**Poisson's ratio and mean nearest-neighbour distance across crystals that contain copper**

Here we collect 16 crystals that contain copper. For each, the Poisson's ratio and mean nearest-neighbour distance were calculated with SevenNet-l3i5, using SevenNet 0.13.0.

```
crystal        structure  Poisson's ratio  mean nearest-neighbour distance (Å)
TiCuSb          P6_3/mmc             0.39                                2.697
InCu2Ag               Pm             0.41                                2.686
Cu2PdPt             C2/m             0.36                                2.650
CuPtSb      half-Heusler             0.48                                2.647
Nb2CuPt           P4/mmm             0.42                                2.641
AlInCu2Te4           I-4             0.32                                2.639
MnZn2Cu           P4/mmm             0.36                                2.636
CuAu2Ge3           P-3m1             0.45                                2.612
Al5CuIr               Cm             0.35                                2.585
AlCu2Pt             Cmmm             0.37                                2.584
Co2Cu3              R-3m             0.38                                2.488
CuIr                C2/m             0.42                                2.480
CoNiCuIr            P3m1             0.37                                2.475
Al4NiCu           P4/mmm             0.34                                2.465
Zn3Cu2O5             R3m             0.44                                1.984
LiCuO2              C2/m             0.32                                1.923
```

The mean Poisson's ratio is 0.34 among the 4 crystals that contain aluminium and 0.40 among the rest. Knowing the Poisson's ratio of a crystal here tells us little about its mean nearest-neighbour distance.